Ionisation energy, band gap and electron affinity of films with (100) faces that contain oxygen

The table lists the ionisation energy, band gap and electron affinity of 7 films with (100) faces that contain oxygen, calculated with PBEsol in SIESTA. Relaxation of the structures was done separately, with r2SCAN.

| crystal | crystal structure | film | ionisation energy (eV) | band gap (eV) | electron affinity (eV) |
|---|---|---|---|---|---|
| NaNiO2(100) | C2/m | 5.0 Å | 6.34 | 0.2 | 6.132 |
| HfNbNO3(100) | P2_1 | 5.0 Å | 6.79 | 2.3 | 4.515 |
| NbCrO4(100) | I-4m2 | 3.9 Å | 5.13 | 0.7 | 4.455 |
| ZrSeO(100) | P4/nmm | 9.1 Å | 5.24 | 1.1 | 4.153 |
| CO2(100) | P4_12_12 | 6.0 Å | 8.27 | 4.7 | 3.622 |
| HfO2(100) | Pca2_1 | 5.2 Å | 7.29 | 4.1 | 3.221 |
| Sc2O3(100) | C2/m | 5.6 Å | 6.31 | 3.8 | 2.515 |

Crystals with a larger electron affinity mostly have a smaller band gap. CO2(100) and Sc2O3(100) run against this: CO2(100) has the larger electron affinity (3.622 eV against 2.515 eV), yet its band gap is larger (4.7 eV against 3.8 eV).